## Screening of crystals of four elements: formation energy and minimum direct gap

Listed below are the formation energy and minimum direct gap of 9 crystals of four elements, as obtained from calculations at the PBE level with CP2K 2026.2.

```
crystal             formation energy (eV/atom)  minimum direct gap (eV)
Mg2HfSnO6 (R3)                           -2.57                      3.7
La2TaPO8 (Cm)                            -2.82                      3.3
ZrHf2TiO8 (Cmm2)                         -3.37                      2.4
Sc2Al3BiO9 (Cmmm)                        -2.52                      2.0
KSn2BiO6 (Amm2)                          -1.29                      1.3
NaNbSb2O6 (P4mm)                         -1.59                      1.3
Na4BN2Cl (P4/mmm)                        -0.68                      1.0
Ge3PbSe2S2 (Imm2)                        -0.30                      0.6
Al4GaIn2Sb7 (Imm2)                       -0.16                      0.3
```

With a minimum direct gap of 3.7 eV, Mg2HfSnO6 stands at the top of the set. Al4GaIn2Sb7 stands at the bottom, with 0.3 eV. On the whole, a higher formation energy is accompanied by a smaller minimum direct gap. One departure from the trend concerns Mg2HfSnO6 and ZrHf2TiO8. With -2.57 eV/atom against -3.37 eV/atom, Mg2HfSnO6 has the higher formation energy, but its minimum direct gap (3.7 eV) is larger than that of ZrHf2TiO8 (2.4 eV). Taking separately the 6 crystals that contain oxygen, one finds a mean minimum direct gap of 2.3 eV for them and of 0.6 eV for the rest. With formation energy values of -2.57 eV/atom and -2.52 eV/atom, Mg2HfSnO6 and Sc2Al3BiO9 are almost indistinguishable in this respect, whereas their minimum direct gap values, 3.7 eV and 2.0 eV, are clearly distinct.